## Calculated density and volume per atom of crystals of three elements

The table below lists the density and volume per atom of 14 crystals of three elements, all calculated with PBE in CP2K.

```
crystal,density (g/cm³),volume per atom (Å³)
CsGeBr3 (cubic perovskite),4.16,35.519
ZnSn2Se3 (P-3m1),5.92,25.233
La2ScS3 (Immm),5.04,23.025
Mo2SbS2 (P2_1/m),6.36,19.741
BaPtF6 (R-3),5.18,17.893
Al8Cu3Ir (C222),5.42,15.287
RuWSi (P-62m),12.24,14.155
TiVSi2 (Pmm2),4.57,14.089
HfIn3N4 (Pm-3m),9.11,13.194
CaMgO2 (R-3m),3.34,11.985
YAlN2 (R-3m),5.13,11.635
CoSnH3 (Cmcm),5.29,11.332
Li2BC2 (I4/mmm),1.63,9.944
NbVN2 (Pmma),7.24,9.849
```

No clear tendency links the volumes per atom to the densities of these crystals. Dividing the mean atomic mass, in u, by the volume per atom, in Å³, and multiplying by 1.6605 gives the density in g/cm³. At one end of the range of volumes per atom stands CsGeBr3, with 35.519 Å³. At the other end is NbVN2, with 9.849 Å³.